What follows are calculated densities of states near the Fermi level for 18 crystals of space group Pmn2_1. I did the calculations in CP2K 2026.2 at the PBE level. The atomic positions and cells were taken from a prior PBEsol relaxation. The mean atomic mass is not something I calculated. It follows directly from the formula.

```
crystal  DOS within 0.2 eV of the Fermi level (states/eV per atom)  mean atomic mass (u)
CrCS                                                         0.644                 32.02
NbTeO                                                        0.629                 78.83
ScTaAl2                                                      0.625                 69.97
TaTeO                                                        0.607                108.18
ZrRuSi2                                                      0.509                 62.12
HfTiN                                                        0.459                 80.12
CoNiB2                                                       0.458                 34.81
ZrHfN                                                        0.436                 94.57
TiPtSi2                                                      0.423                 74.78
TiPdSi2                                                      0.415                 52.61
TiNiGe2                                                      0.412                 62.95
CoCuGe2                                                      0.396                 66.93
CoPdGe2                                                      0.371                 77.65
TiNiSi2                                                      0.364                 40.68
IrRuGe2                                                      0.348                109.64
ZrTiSi2                                                      0.285                 48.82
Cu2AgSn                                                      0.284                 88.42
ZrNiSi2                                                      0.280                 51.52
```

CrCS comes out on top in density of states near the Fermi level at 0.644 states/eV per atom, while ZrNiSi2 sits at the bottom with 0.280 states/eV per atom. Mean atomic mass and density of states near the Fermi level don't seem to be connected here in any obvious way. Take NbTeO and CoPdGe2: the mean atomic mass hardly differs (78.83 u against 77.65 u), while the density of states near the Fermi level goes from 0.629 states/eV per atom to 0.371 states/eV per atom.